The minimum direct gap and density of 7 crystals of space group P4/mmm are shown below. They were computed with VASP 6.6.1 at the PBE level.

| crystal | minimum direct gap (eV) | density (g/cm³) |
|---|---|---|
| NaLaPI | 0.331 | 4.4 |
| Ba2Zr3PbO9 | 3.300 | 6.7 |
| CsZr2InO6 | 0.441 | 6.0 |
| SrHf2PbO6 | 3.159 | 8.7 |
| LaLuSc2O6 | 2.731 | 6.3 |
| LuBi2BrO4 | 1.761 | 8.8 |
| HfSiGe2O6 | 1.342 | 6.3 |

The density ranges from 4.4 g/cm³ for NaLaPI to 8.8 g/cm³ for LuBi2BrO4. The table shows a tendency. The larger the minimum direct gap, the higher the density, in most cases. Compare Ba2Zr3PbO9 and LuBi2BrO4. The minimum direct gap is 3.300 eV for Ba2Zr3PbO9 and 1.761 eV for LuBi2BrO4. The density is 6.7 g/cm³ for Ba2Zr3PbO9 and 8.8 g/cm³ for LuBi2BrO4. So Ba2Zr3PbO9 has the larger minimum direct gap but the lower density.

Not every crystal listed here is known to be possible to make. Calculations of this kind cannot decide this, and some of the crystals exist only on paper.